Calculated volume per atom and band gap of crystals of the NiAs type that contain sulfur

For 6 crystals of the NiAs type that contain sulfur, the table gives the volume per atom and band gap as calculated with PBE in the unnamed code. Unlike the other columns, the mean atomic mass is fixed by the formula alone.

| crystal | mean atomic mass (u) | volume per atom (Å³) | band gap (eV) |
|---|---|---|---|
| ZnS | 48.72 | 16.82 | 0.4 |
| PtS | 113.57 | 16.88 | 0.0 |
| WS | 107.95 | 14.53 | 0.0 |
| MoS | 64.00 | 15.79 | 0.0 |
| MgS | 28.18 | 17.97 | 3.4 |
| BeS | 20.54 | 12.39 | 1.5 |

Where the band gap is larger, the mean atomic mass is mostly lower. The tendency does not hold for MgS and BeS: the band gap of MgS is larger (3.4 eV against 1.5 eV), but its mean atomic mass, 28.18 u, is higher than that of BeS, 20.54 u.